Calculated values for crystals that contain gallium: mean nearest-neighbour distance and density

For 13 crystals that contain gallium, the mean nearest-neighbour distance and density were computed with VASP 6.6.1 using PBEsol. The values are collected in the table below.

| crystal | structure | mean nearest-neighbour distance (Å) | density (g/cm³) |
|---|---|---|---|
| ScGaSb2 | P3m1 | 2.701 | 4.671 |
| AlGa7As8 | P3m1 | 2.450 | 5.090 |
| Ga3In2As4P | I-4m2 | 2.487 | 5.261 |
| Ga3InAs4 | Cm | 2.473 | 5.387 |
| Ga3SbAs2 | Cm | 2.482 | 5.424 |
| ZnGaNO | Pmc2_1 | 1.919 | 5.882 |
| GaInSbN | R3m | 2.182 | 6.203 |
| YGaO3 | I4/mcm | 2.014 | 6.321 |
| Y2Ga3N5 | R-3m | 2.220 | 6.685 |
| GaSn4 | Ccce | 2.885 | 7.041 |
| Ga3In3WO12 | R3 | 1.948 | 7.156 |
| Ga2FeAu | P4/mmm | 2.547 | 11.645 |
| Ga2NiPt4Re | R-3m | 2.559 | 16.839 |

Ordering the crystals by mean nearest-neighbour distance does not bring any clear order into their values of density.